## Point defects in crystals that contain yttrium: distance to the site's neighbours and change in volume per atom

Calculated values of distance to the site's neighbours and change in volume per atom are given for 12 point defects in crystals that contain yttrium. All calculations were carried out in UPET at the PET-MAD-S 1.6 level.

```
crystal    crystal structure                      defect  mean distance to neighbours (Å)  change in volume (%)
LaY                     P3m1                     12.5% K                             3.77                 0.361
YIr2             cubic Laves  Sc-doped, cell of 24 atoms                             3.12                -0.895
YB6                    Pm-3m  La-doped, cell of 28 atoms                             3.02                 1.814
YGe3                    Cmcm  Lu-doped, cell of 32 atoms                             3.01                -0.653
Y2Sc2AlN5                R3m  Ba-doped, cell of 30 atoms                             2.95                 9.585
YAl2             cubic Laves  Sn-doped, cell of 24 atoms                             2.89                 1.335
YCuAs2                P4/nmm  Sn-doped, cell of 32 atoms                             2.59                 1.328
YSc2N3                  P2/m                    8.33% Ge                             2.55                 6.129
YNi2Si2               I4/mmm  Al-doped, cell of 25 atoms                             2.39                 0.994
YSc5N6                 P-3m1                     16.7% O                             2.31                 0.103
YSc4InN6                  C2   C-doped, cell of 36 atoms                             2.30                 0.568
YInN2                 P4/nmm  Si-doped, cell of 32 atoms                             2.19                -0.090
```

The distance to the site's neighbours and the change in volume per atom appear to be unrelated for the crystals listed here. Among the listed crystals, the distance to the site's neighbours of LaY with 12.5% K is largest and that of Si-doped YInN2 is smallest, with 3.77 Å and 2.19 Å respectively.